Calculated density and mean nearest-neighbour distance of crystals of space group P-6m2

Here we compare 11 crystals of space group P-6m2 by their density and mean nearest-neighbour distance. The values are not measured but calculated, with r2SCAN in VASP. The mean atomic mass needs no calculation of this kind, since it follows from the formula alone.

| crystal | density (g/cm³) | mean nearest-neighbour distance (Å) | mean atomic mass (u) |
|---|---|---|---|
| Pt8SiGe3 | 15.999 | 2.517 | 150.55 |
| Ag3Au3Sn2 | 12.600 | 2.946 | 143.99 |
| Ta2Nb2CrN5 | 10.695 | 2.186 | 66.97 |
| Zr5Hf3N8 | 9.660 | 2.274 | 68.98 |
| ZrMo3N4 | 8.559 | 2.194 | 54.39 |
| ScAuSi | 8.438 | 2.612 | 90.00 |
| InAgSn2 | 7.344 | 2.885 | 115.03 |
| Ba2Ag2CS | 6.192 | 2.710 | 89.08 |
| Mg3ZnO4 | 3.802 | 2.007 | 25.29 |
| Na4SrCO | 2.365 | 2.402 | 29.66 |
| BeAl2P2S | 2.337 | 2.239 | 26.16 |

Looking down the column for density, we find the highest value for Pt8SiGe3 (15.999 g/cm³) and the lowest for BeAl2P2S (2.337 g/cm³). Crystals with a higher density mostly have a higher mean atomic mass as well. Compare Ta2Nb2CrN5 with InAgSn2. The density of Ta2Nb2CrN5 is 10.695 g/cm³, that of InAgSn2 7.344 g/cm³, and yet the mean atomic mass of Ta2Nb2CrN5 (66.97 u) is lower than that of InAgSn2 (115.03 u). The heavier atoms of InAgSn2 would by themselves make it denser than Ta2Nb2CrN5. They occupy more space, however, at 26.0 Å³ per atom against 10.4 Å³, and this is what makes InAgSn2 the less dense crystal, because density is the mean atomic mass divided by the volume per atom.